This table gives calculated values, not measured ones: the minimum direct gap, minimum optical phonon frequency and mean nearest-neighbour distance of 7 crystals of space group Pmm2, obtained with PBE+D3(BJ) in VASP.

\begin{tabular}{lrrr}
\hline
crystal & minimum direct gap (eV) & min. optical phonon at Γ (cm⁻¹) & mean nearest-neighbour distance (Å) \\
\hline
In2BrClO2 & 2.2 & 51.90 & 2.31 \\
MgCdI2Br2 & 2.4 & 26.57 & 2.65 \\
SrPbAsBr & 1.1 & -30.84 & 2.87 \\
MgSn5O6 & 1.6 & 50.61 & 2.15 \\
ZnSn5O6 & 1.4 & 48.90 & 2.16 \\
Ti2BrN2F & 0.6 & -132.41 & 2.10 \\
ZnCdTeSe & 0.4 & 29.01 & 2.69 \\
\hline
\end{tabular}

Of all entries, SrPbAsBr reaches the largest mean nearest-neighbour distance (2.87 Å), while Ti2BrN2F shows the smallest (2.10 Å). Sorting by minimum optical phonon frequency leaves the mean nearest-neighbour distance without a recognizable pattern. The table lists negative phonon frequencies where they occur. A negative value stands for an imaginary frequency, and an imaginary frequency means the structure is not stable in this form.